## Results for sheets that contain sulfur: layer spacing and mean nearest-neighbour distance

This memo reports the layer spacing and mean nearest-neighbour distance of 11 sheets that contain sulfur. All values were calculated with rev-vdW-DF2 using VASP.

```
crystal,form,layer spacing (Å),mean nearest-neighbour distance (Å)
GeSb2S4,"turned 180°, S over Ge",12.828,2.6574
CdSnSeS,4 layers,7.914,2.6203
As4Te3S3,2 layers,9.578,2.5575
WTeS,"parallel, S over Te",7.245,2.5329
Ga2TeS,4 layers,8.013,2.4868
W3TeSe2S3,2 layers,6.571,2.4845
ZrTi2SnS8,2 layers,5.788,2.4339
TiTaSnS6,2 layers,5.727,2.4215
Cu2TeS,4 layers,5.620,2.3833
ReSnS4,2 layers,8.070,2.3194
NiSO,2 layers,3.891,1.9402
```

A tendency is apparent: where the mean nearest-neighbour distance is larger, the layer spacing is usually larger as well. This does not hold for W3TeSe2S3 and ReSnS4. The mean nearest-neighbour distance is 2.4845 Å for W3TeSe2S3 and 2.3194 Å for ReSnS4, whereas the layer spacing is 6.571 Å for W3TeSe2S3 and 8.070 Å for ReSnS4, so that the layer spacing of W3TeSe2S3 is smaller. The largest layer spacing in the table belongs to GeSb2S4 (12.828 Å). The smallest belongs to NiSO (3.891 Å).